Calculated with PBEsol in the unnamed plane-wave code: shear modulus, volume per atom and basal-plane lattice thermal conductivity at 300 K of 7 crystals of space group R3m.

| crystal | shear modulus (GPa) | volume per atom (Å³) | basal-plane lattice thermal conductivity at 300 K (W/(m K)) |
|---|---|---|---|
| Sc2GaIn2N5 | 105 | 11.36 | 5.7 |
| Ga7Sb2As2P3 | 41 | 23.13 | 17.4 |
| AlGa3InAs5 | 37 | 23.78 | 19.7 |
| CuGeAsS | 36 | 19.72 | 18.7 |
| CuGeAsSe | 28 | 21.45 | 14.7 |
| In5SbAsP3 | 26 | 27.67 | 10.4 |
| AlGa2In2Sb5 | 24 | 31.09 | 11.4 |

The table shows a tendency: a larger volume per atom goes mostly with a lower shear modulus. Ga7Sb2As2P3 and CuGeAsS go against this. Ga7Sb2As2P3 has the larger volume per atom (23.13 Å³ against 19.72 Å³), yet its shear modulus is higher: 41 GPa against 36 GPa. Of the crystals listed, 3 contain antimony. For them the volume per atom averages 27.30 Å³. The remaining crystals average 19.08 Å³.